# Calculated mean nearest-neighbour distance and density of crystals that contain tungsten

Calculations with Quantum ESPRESSO at the PBEsol level yielded the mean nearest-neighbour distance and density reported below for 15 crystals that contain tungsten. The column of mean atomic masses is derived from the formulas and is not a result of the calculations.

| crystal | structure | mean nearest-neighbour distance (Å) | mean atomic mass (u) | density (g/cm³) |
|---|---|---|---|---|
| AuW | CsCl type | 2.76 | 190 | 19.4 |
| TiAlW4 | Cmmm | 2.69 | 135 | 14.5 |
| WAs2 | I4/mmm | 2.65 | 111 | 10.5 |
| TaWSi4 | Cmmm | 2.64 | 80 | 9.5 |
| NbWSi4 | I4_1/amd | 2.64 | 65 | 7.8 |
| W2MoSi3Ge3 | I4mm | 2.61 | 85 | 10.0 |
| Re2WMo5 | P-4m2 | 2.55 | 130 | 14.0 |
| WMoSe6 | P4/mmm | 2.44 | 94 | 5.4 |
| W2S5O | I4/mmm | 2.17 | 68 | 5.0 |
| VW2N3 | R32 | 2.12 | 77 | 13.4 |
| NaWO3 | cubic perovskite | 2.10 | 51 | 7.2 |
| WMoN | I4_1md | 2.09 | 98 | 13.7 |
| WO2 | P4_2/mnm | 1.97 | 72 | 10.9 |
| WSiC2 | Pmc2_1 | 1.91 | 59 | 9.0 |
| ReW2O9 | Cmmm | 1.89 | 58 | 6.5 |

- The mean nearest-neighbour distance and the mean atomic mass tend to increase together, so that crystals whose mean nearest-neighbour distance is larger mostly show a higher mean atomic mass.
- This trend does not hold for every pair, however. Of NbWSi4 and WMoN, NbWSi4 has the larger mean nearest-neighbour distance (2.64 Å against 2.09 Å), yet its mean atomic mass (65 u) is lower than that of WMoN (98 u).
- Among the crystals in the table, AuW has the largest mean nearest-neighbour distance (2.76 Å), whereas ReW2O9 has the smallest (1.89 Å).